This screening covered 6 crystals of space group I-42d. Their lattice parameter c, density and minimum direct gap were computed with LAK in VASP 6.6.1 and are collected in the table. Keep in mind that the mean atomic mass is taken from the formula and is not an output of the calculations.

| crystal | c (Å) | density (g/cm³) | mean atomic mass (u) | minimum direct gap (eV) |
|---|---|---|---|---|
| MgGeP2 | 10.8112 | 2.932 | 39.7 | 2.226 |
| MgSiN2 | 8.0812 | 3.149 | 20.1 | 4.731 |
| CdSiP2 | 10.5256 | 3.829 | 50.6 | 1.992 |
| MgGeN2 | 8.7378 | 4.317 | 31.2 | 3.369 |
| SiPbP2 | 8.5417 | 5.153 | 74.3 | 0.764 |
| AlAuTe2 | 12.3874 | 6.322 | 119.8 | 0.630 |

The mean atomic mass and the minimum direct gap put the crystals in opposite order, with no exception. The minimum direct gap ranges from 0.630 eV for AlAuTe2 to 4.731 eV for MgSiN2.